Density and volume per atom calculated for crystals that contain oxygen

Calculations with vdW-DF-cx, run in SIESTA 5.4.2, gave the density and volume per atom of 13 crystals that contain oxygen, which are listed in the table. The mean atomic mass in the table was not a result of the calculations but followed from the formula of each crystal.

| crystal | density (g/cm³) | mean atomic mass (u) | volume per atom (Å³) |
|---|---|---|---|
| SnSiO4 (P2_1/c) | 5.8 | 35.1 | 10.094 |
| YAlO3 (I4/mcm) | 5.4 | 32.8 | 10.139 |
| LiSbO3 (R-3) | 5.0 | 35.3 | 11.724 |
| Lu2AlGaO6 (Cm) | 7.7 | 54.3 | 11.737 |
| Sr2TiRuO6 (P4/mmm) | 5.9 | 42.0 | 11.914 |
| NaNbO3 (P4mm) | 4.4 | 32.8 | 12.485 |
| KNbO3 (R3m) | 4.6 | 36.0 | 12.940 |
| Ca2PdO3 (Immm) | 5.0 | 39.1 | 13.078 |
| Mg2ZnCdO4 (P3m1) | 4.5 | 36.3 | 13.254 |
| BaSrHf2O6 (Amm2) | 7.9 | 67.8 | 14.182 |
| BaCaPdO3 (C2/c) | 6.0 | 55.3 | 15.368 |
| In3Cu5O4 (C2/m) | 6.4 | 60.5 | 15.700 |
| CsNbO3 (P4mm) | 5.2 | 54.8 | 17.580 |

Across the table, the volume per atom was generally larger for crystals whose mean atomic mass was higher. Comparing Lu2AlGaO6 with KNbO3 went against the tendency: the mean atomic mass of Lu2AlGaO6 was higher (54.3 u against 36.0 u), yet its volume per atom was smaller (11.737 Å³ against 12.940 Å³).

Another exception was found for BaSrHf2O6 and CsNbO3. Although the mean atomic mass of BaSrHf2O6 was higher (67.8 u, compared with 54.8 u for CsNbO3), its volume per atom of 14.182 Å³ was smaller than the 17.580 Å³ of CsNbO3. CsNbO3 gave the largest volume per atom of all the crystals listed (17.580 Å³), and SnSiO4 gave the smallest volume per atom (10.094 Å³).